The work function and mean nearest-neighbour distance of 7 films that contain ruthenium were computed at the PBEsol level with Quantum ESPRESSO. The table below collects the results.

```
crystal       crystal structure                     film  work function (eV)  mean nearest-neighbour distance (Å)
NiRu3(110)                 Pmmm                    4.3 Å                5.21                                2.495
Rh2Ru3(111)                   –  11 Å, Rh at the surface                5.07                                2.632
RuGe(110)             CsCl type                   12.7 Å                4.95                                2.545
Al3Ru2(001)                   –   7 Å, Al at the surface                3.43                                2.515
Fe3CoRu(100)                  –  11 Å, Ru at the surface                4.85                                2.400
PdRuSi2(001)               P2_1                    9.4 Å                4.82                                2.410
IrRu3(100)                 Imm2                    6.8 Å                4.64                                2.565
```

No clear relation between mean nearest-neighbour distance and work function was seen in this table. At 2.632 Å, Rh2Ru3(111) showed the largest mean nearest-neighbour distance of the table. Fe3CoRu(100) showed the smallest mean nearest-neighbour distance, at 2.400 Å.